## Volume per atom and density in a set of elemental crystals

This table holds calculated volume per atom and density for 10 elemental crystals. The method was PET-MAD-S 1.6, run in UPET.

| crystal | volume per atom (Å³) | density (g/cm³) |
|---|---|---|
| Na (fcc) | 37.6 | 1.015 |
| Pb (fcc) | 31.3 | 11.003 |
| Hg (P6/mmm) | 27.2 | 12.247 |
| Si (Cmcm) | 21.8 | 2.139 |
| S (C2/m) | 19.8 | 2.685 |
| Ag (C2/m) | 17.5 | 10.258 |
| W (fcc) | 16.1 | 18.903 |
| Cu (P6_3/mmc) | 11.5 | 9.213 |
| Mn (fcc) | 10.5 | 8.678 |
| C (Cmcm) | 6.2 | 3.239 |

The density ranges from 1.015 g/cm³ for Na to 18.903 g/cm³ for W. Do not look for a pattern between density and volume per atom here. The table shows none. A useful rule: density equals mean atomic mass over volume per atom. In u and Å³, the factor 1.6605 converts the result to g/cm³.